We calculate the electron affinity and ionisation energy of 10 films that contain strontium with LDA in SIESTA, and the following table reports the results.

\begin{tabular}{lrrrr}
\hline
crystal & crystal structure & film & electron affinity (eV) & ionisation energy (eV) \\
\hline
BaSrTe2(110) & – & 9 Å, Ba at the surface & 2.0 & 3.89 \\
SrSe(110) & rock salt & 19.7 Å & 2.1 & 3.91 \\
SrCd2Sb2(10-11) & – & 7 Å, Sr at the surface & 3.7 & 4.34 \\
Sr2TiSnO6(100) & I4/m & 5.5 Å & 2.3 & 5.49 \\
SrW2O6(010) & C2/m & 4.4 Å & 3.9 & 6.47 \\
SrTe(110) & – & 9 Å, Sr at the surface & 2.3 & 4.23 \\
SrF2(001) & Pnma & 3.7 Å & 0.9 & 8.44 \\
SrZnTe2(110) & – & 9 Å, Zn at the surface & 5.6 & 5.82 \\
SrPbTe2(110) & – & 9 Å, Pb at the surface & 4.5 & 5.29 \\
SrWO4(001) & I4\_1/a & 8.9 Å & 3.0 & 7.26 \\
\hline
\end{tabular}

Across the table, the electron affinity and the ionisation energy vary without a recognizable pattern.